I calculated the defect formation energy and density of states near the Fermi level for 8 point defects in crystals that contain tellurium with PBE, using VASP, and put the results in the table below.

| crystal | crystal structure | defect | defect formation energy (eV) | DOS within 0.4 eV of the Fermi level (states/eV per atom) |
|---|---|---|---|---|
| IrTe2 | Pa-3 | Ir vacancy, cell of 23 atoms | -0.76 | 0.52 |
| GeSb2Te4 | R-3m | Ge-on-Te antisite (next to 3 Sb and 3 Te), cell of 28 atoms | -0.02 | 0.43 |
| GeSb2Te3Se | R3m | Sb interstitial, cell of 29 atoms | 1.33 | 0.44 |
| MgTiSnTe4 | – | Ti vacancy, sheet, cell of 27 atoms | 1.77 | 0.43 |
| ZrSnTe | P4/nmm | Sn-on-Zr antisite, cell of 24 atoms | 2.37 | 0.27 |
| NaLiSc2Te4 | P4/mmm | Te vacancy (next to 2 Li and 4 Sc), cell of 31 atoms | 2.53 | 0.22 |
| Ti5Te4 | I4/m | Ti interstitial, cell of 28 atoms | 2.90 | 0.90 |
| PtTe | R-3m | N interstitial, cell of 29 atoms | 2.93 | 0.47 |

The N interstitial in PtTe has the highest defect formation energy in the table (2.93 eV), and the Ir vacancy in IrTe2 has the lowest defect formation energy (-0.76 eV). As far as this table goes, the defect formation energy doesn't follow the density of states near the Fermi level in any consistent way. For the defect energies, the atoms are taken from or given to the pure elements, and the defects carry no charge.